# Table of maximum gap near the Fermi level and maximum atomic spin moment for point defects in crystals that contain aluminium

Each row is one of 11 point defects in crystals that contain aluminium. The columns hold the maximum gap near the Fermi level and maximum atomic spin moment. We calculated them in VASP with PBE+D3(BJ). The geometry of each crystal was relaxed earlier, using PBE.

| crystal | crystal structure | defect | max. gap near the Fermi level (eV) | max. spin moment of an atom (μB) |
|---|---|---|---|---|
| Al2AsP | P-4m2 | As vacancy, cell of 31 atoms | 0.4 | 0.033 |
| Al3GaO6 | Cm | Ge-doped, cell of 40 atoms | 2.5 | 0.318 |
| AlGaCu2S4 | I-4 | Cu vacancy (site 1 of 2), +2.25% biaxial strain in the (001) plane, cell of 31 atoms | 1.2 | 0.084 |
| AlGa3S6 | Cm | Ga vacancy (site 3 of 3), cell of 29 atoms | 0.8 | 0.223 |
| Al4GaAs5 | Imm2 | Al vacancy (site 1 of 2), cell of 29 atoms | 1.0 | 0.116 |
| Al3BiO6 | R3 | Ge-doped, cell of 40 atoms | 1.6 | 0.287 |
| AlGaO3 | R3c | Ga vacancy, cell of 39 atoms | 3.4 | 0.411 |
| AlInO3 | R32 | 25% Cd | 1.9 | 0.117 |
| AlB5N6 | P31m | N vacancy (site 1 of 3), cell of 35 atoms | 2.2 | 0.278 |
| AlAs | zinc blende | Al-on-As antisite, cell of 32 atoms | 0.6 | 0.141 |
| NaAlO2 | R-3m | Pb-doped, +1.2% biaxial strain in the (0001) plane, cell of 28 atoms | 2.2 | 0.241 |

Crystals with a larger maximum gap near the Fermi level tend to have a larger maximum atomic spin moment as well. Compare the Cu vacancy in AlGaCu2S4 with the Al-on-As antisite in AlAs. The maximum gap near the Fermi level is 1.2 eV for the Cu vacancy in AlGaCu2S4 and 0.6 eV for the Al-on-As antisite in AlAs. By the tendency, you would expect the opposite of what we find: the maximum atomic spin moment of the Cu vacancy in AlGaCu2S4 is smaller, 0.084 μB against 0.141 μB.

Of all crystals here, the Ga vacancy in AlGaO3 has the largest maximum atomic spin moment: 0.411 μB. The As vacancy in Al2AsP has the smallest maximum atomic spin moment: 0.033 μB. The mean maximum atomic spin moment is 0.097 μB for the 3 crystals that contain arsenic. It is 0.245 μB for all the others.